## Density and volume per atom for a set of crystals of space group I4/mmm

The table lists the density and volume per atom of 7 crystals of space group I4/mmm. All values were calculated with optB86b-vdW in VASP 6.6.1.

\begin{tabular}{lrr}
\hline
crystal & density (g/cm³) & volume per atom (Å³) \\
\hline
MnAu2 & 15.1 & 16.404 \\
ThTc2Si2 & 9.1 & 17.698 \\
TaAl3 & 6.9 & 15.826 \\
TiGe2 & 6.6 & 16.095 \\
ScCu2 & 6.4 & 14.874 \\
Ti3C2N & 5.1 & 9.854 \\
Ca2SiO4 & 3.8 & 10.680 \\
\hline
\end{tabular}

The largest value of the density is 15.1 g/cm³, for MnAu2. The smallest is 3.8 g/cm³, for Ca2SiO4. Crystals with a larger volume per atom mostly have a higher density.

The tendency does not hold for ThTc2Si2 and MnAu2. The volume per atom of ThTc2Si2 is larger (17.698 Å³, against 16.404 Å³ for MnAu2). Its density is lower (9.1 g/cm³, against 15.1 g/cm³). Density is the mean atomic mass divided by the volume per atom. With mass in u and volume in Å³, multiply by 1.6605 to get g/cm³. MnAu2 and TiGe2 are close in volume per atom (16.404 Å³ and 16.095 Å³). They are far apart in density (15.1 g/cm³ and 6.6 g/cm³).